**Results for boron-doped crystals: maximum atomic spin moment, distance to the site's neighbours and maximum gap near the Fermi level**

Below are the maximum atomic spin moment, distance to the site's neighbours and maximum gap near the Fermi level of 6 boron-doped crystals. They were calculated with GPAW, using PBEsol.

| crystal | crystal structure | defect | max. spin moment of an atom (μB) | mean distance to neighbours (Å) | max. gap near the Fermi level (eV) |
|---|---|---|---|---|---|
| ZrSiC2 | R3m | B-doped, +3.6% biaxial strain in the (0001) plane, cell of 28 atoms | 0.08 | 1.9744 | 0.82 |
| MgZnGe2O6 | R3 | B-doped, cell of 40 atoms | 0.14 | 2.1352 | 2.64 |
| HfSiO4 | F-43m | B-doped, cell of 24 atoms | 0.12 | 1.4611 | 4.54 |
| Cs2SiF6 | Fm-3m | B-doped, cell of 36 atoms | 0.13 | 1.6074 | 6.66 |
| Hf2Si3C5 | P3m1 | B-doped, cell of 30 atoms | 0.05 | 2.0424 | 0.81 |
| SiO2 | P4_12_12 | B-doped, cell of 24 atoms | 0.14 | 1.4562 | 5.37 |

Crystals with a larger maximum atomic spin moment mostly had a larger maximum gap near the Fermi level as well. B-doped MgZnGe2O6 and B-doped Cs2SiF6 did not follow this tendency. B-doped MgZnGe2O6 had the larger maximum atomic spin moment of the two (0.14 μB against 0.13 μB), but its maximum gap near the Fermi level of 2.64 eV was smaller than the 6.66 eV of B-doped Cs2SiF6. Averaged over the 3 crystals that contain oxygen, the maximum atomic spin moment was 0.13 μB. For the remaining crystals the mean was 0.09 μB.